Sheets that contain antimony, calculated layer spacing and mean nearest-neighbour distance

Calculations with PET-OMat-S+D3(BJ) in UPET gave the layer spacing and mean nearest-neighbour distance shown here. The set covers 13 sheets that contain antimony.

| crystal | form | layer spacing (Å) | mean nearest-neighbour distance (Å) |
|---|---|---|---|
| BiSbTe2S | 2 layers | 9.782 | 2.96 |
| Bi2Sb4Te3Se6 | 2 layers | 9.558 | 2.88 |
| BiSbS2I2 | 2 layers | 8.428 | 2.76 |
| Bi2Sb2Te3S3 | 2 layers | 9.627 | 2.80 |
| BiSbTeSe2 | 3 layers | 9.643 | 2.91 |
| Bi4Sb2Te9 | 2 layers | 10.182 | 3.05 |
| InSbTe2S | 2 layers | 9.416 | 2.85 |
| BiSbTe3 | 3 layers | 10.118 | 3.06 |
| TiZnSb2 | 3 layers | 6.691 | 2.65 |
| BiSbSe3 | 2 layers | 9.489 | 2.86 |
| Sb4Te3Se2S | 2 layers | 9.732 | 2.88 |
| NbSbC2 | turned 180°, Sb over Nb | 6.058 | 2.11 |
| Sb2Se3 | 2 layers | 5.984 | 2.68 |

Of all entries, BiSbTe3 shows the largest mean nearest-neighbour distance, 3.06 Å. At the other end is NbSbC2, with 2.11 Å. A larger layer spacing usually goes with a larger mean nearest-neighbour distance in this table. Bi2Sb2Te3S3 goes against this. Its layer spacing is larger than that of BiSbSe3 (9.627 Å against 9.489 Å). Yet its mean nearest-neighbour distance is smaller (2.80 Å against 2.86 Å).